## Comparing density of states near the Fermi level and volume per atom in crystals of three elements

Here we have 18 crystals of three elements, and for each one the table lists the density of states near the Fermi level and volume per atom, all calculated with PBE in SIESTA.

\begin{tabular}{lrr}
\hline
crystal & DOS within 0.2 eV of the Fermi level (states/eV per atom) & volume per atom (Å³) \\
\hline
Ti2CN (P-3m1) & 0.441 & 10.0 \\
Zr2Ti3N5 (I4/mmm) & 0.433 & 10.8 \\
NbWC2 (R-3m) & 0.428 & 10.9 \\
ZrHfN2 (P-6m2) & 0.271 & 12.0 \\
Al4CoNi3 (R-3m) & 0.514 & 12.1 \\
Hf2TaC3 (P-3m1) & 0.232 & 12.1 \\
AlGaCu6 (Pmm2) & 0.317 & 12.6 \\
AlCu3Ag (R3m) & 0.296 & 13.9 \\
NiIrGe2 (Pmn2\_1) & 0.211 & 15.2 \\
Ti4TeSe3 (P-6m2) & 0.697 & 18.6 \\
In3P2N (Immm) & 0.301 & 18.8 \\
Si2P2O (I4/mmm) & 0.227 & 19.7 \\
Ag6TeC (P-6m2) & 0.269 & 19.9 \\
Mg2AlTl (F-43m) & 0.414 & 23.4 \\
Mg2AgSn2 (I4\_1/amd) & 0.418 & 24.5 \\
Ca2Au2Pb (P4/mbm) & 0.412 & 25.8 \\
K2TaCl6 (Fm-3m) & 0.835 & 27.0 \\
GaAuTe2 (P3m1) & 0.290 & 32.7 \\
\hline
\end{tabular}

Sorting these crystals by density of states near the Fermi level tells us nothing clear about their volume per atom.

Here the method is PBE, which usually gives slightly larger volumes than measured and therefore slightly low densities.